Calculations with HSE06 in the unnamed plane-wave code supplied the substitution energy, gap between filled and empty levels and distance to the site's neighbours shown below for 7 vanadium-doped crystals that contain oxygen.

| crystal | crystal structure | defect | substitution energy (eV) | gap between filled and empty levels (eV) | mean distance to neighbours (Å) |
|---|---|---|---|---|---|
| Ca2SnO4 | Pbam | V-doped, cell of 28 atoms | −2.6 | 3.71 | 1.99 |
| GeO2 | P3_121 | V-doped, cell of 27 atoms | −2.3 | 2.87 | 1.77 |
| NbBr2O | – | V-doped, sheet, cell of 32 atoms | 0.8 | 1.98 | 1.85 |
| MgMoO4 | C2/m | V-doped, cell of 24 atoms | 0.9 | 1.81 | 1.70 |
| Nb2O5 | C2/c | V-doped, cell of 28 atoms | 1.8 | 3.81 | 1.92 |
| Ta2O5 | Cmmm | V-doped, cell of 28 atoms | 2.6 | 3.31 | 1.92 |
| BaZrO3 | I4/mcm | V-doped, cell of 40 atoms | 3.1 | 3.07 | 1.98 |

Across the table, the distance to the site's neighbours does not follow the substitution energy in any evident way. At one end of the range stands V-doped BaZrO3, with a substitution energy of 3.1 eV. At the other stands V-doped Ca2SnO4, with −2.6 eV. All defects are taken as neutral, with energies referred to exchange of atoms with the pure elements.